For 17 crystals that contain rhenium, the table gives the volume per atom and maximum atomic spin moment as calculated with PBE in VASP.

\begin{tabular}{lrr}
\hline
crystal & volume per atom (Å³) & max. spin moment of an atom (μB) \\
\hline
LaVRe2Si (C2/m) & 19.2 & 1.2 \\
LaFe9Co2Re (Imm2) & 13.3 & 2.4 \\
TiMn4Ru12Re12 (I-43m) & 14.8 & 3.5 \\
Mn12Re12WMo4 (I-43m) & 13.4 & 0.0 \\
VRe7Si13Ge (Cm) & 14.0 & 0.4 \\
YMn11Re (Imm2) & 12.7 & 2.2 \\
Cr3Re2B (P4\_132) & 12.1 & 0.0 \\
Mn3In4Ni8Re (Pm-3m) & 14.0 & 3.6 \\
Sr2ZnReO6 (Fm-3m) & 12.9 & 0.8 \\
Mn12Re12W5 (R3m) & 13.9 & 1.5 \\
V9Re4As (P6\_3/mmc) & 14.9 & 0.0 \\
Al5Co12Re12 (I-43m) & 13.5 & 0.7 \\
Zr2CrRe2B6 (C2/c) & 11.1 & 0.0 \\
BaSrReSnO6 (P3m1) & 21.0 & 0.7 \\
YFe11Re (Imm2) & 12.9 & 2.5 \\
Fe2Re (P6\_3/mmc) & 11.8 & 1.4 \\
MnIn2Ni4Re (P4/mmm) & 14.1 & 3.7 \\
\hline
\end{tabular}

Sorting by volume per atom does not bring the maximum atomic spin moment into any recognisable order for this set. Looking at the volume per atom column, the largest value belongs to BaSrReSnO6 (21.0 Å³) and the smallest to Zr2CrRe2B6 (11.1 Å³). VRe7Si13Ge and MnIn2Ni4Re have nearly the same volume per atom (14.0 Å³ and 14.1 Å³), but clearly different values of maximum atomic spin moment: 0.4 μB and 3.7 μB. Splitting the table, the 3 crystals that contain vanadium give a mean volume per atom of 16.0 Å³ and the remaining ones 13.7 Å³.